For 9 crystals of three elements, the Fermi velocity and density of states near the Fermi level were calculated with PBEsol using GPAW, and the results are collected in the following table. The mean atomic mass is derived from the composition given by the formula, not from any calculation.

```
crystal,structure,mean Fermi velocity (×10⁵ m/s),DOS within 0.2 eV of the Fermi level (states/eV per atom),mean atomic mass (u)
LiIn2Ag,F-43m,11.04,0.3,86.1
NaTaP2,R-3m,4.83,0.4,66.5
CaLiSn2,F-43m,5.63,0.5,71.1
PdGeO2,R-3m,2.49,0.6,52.8
ScHf2Nb,Pmm2,2.92,0.9,123.7
Fe2SO,R-3m,2.27,1.1,39.9
ZrVHg,I4mm,2.75,1.1,114.3
TiAlCo,P3m1,1.56,1.1,44.6
Fe2NiRu,P4/mmm,2.34,1.2,67.9
```

- A higher density of states near the Fermi level usually goes together with a lower Fermi velocity in this table.
- Not every pair follows this rule. With 1.2 states/eV per atom against 1.1 states/eV per atom, Fe2NiRu has a higher density of states near the Fermi level than TiAlCo, but its Fermi velocity is higher: 2.34 ×10⁵ m/s compared with 1.56 ×10⁵ m/s.
- Of all the entries, TiAlCo shows the lowest Fermi velocity and LiIn2Ag the highest, with values of 1.56 ×10⁵ m/s and 11.04 ×10⁵ m/s respectively.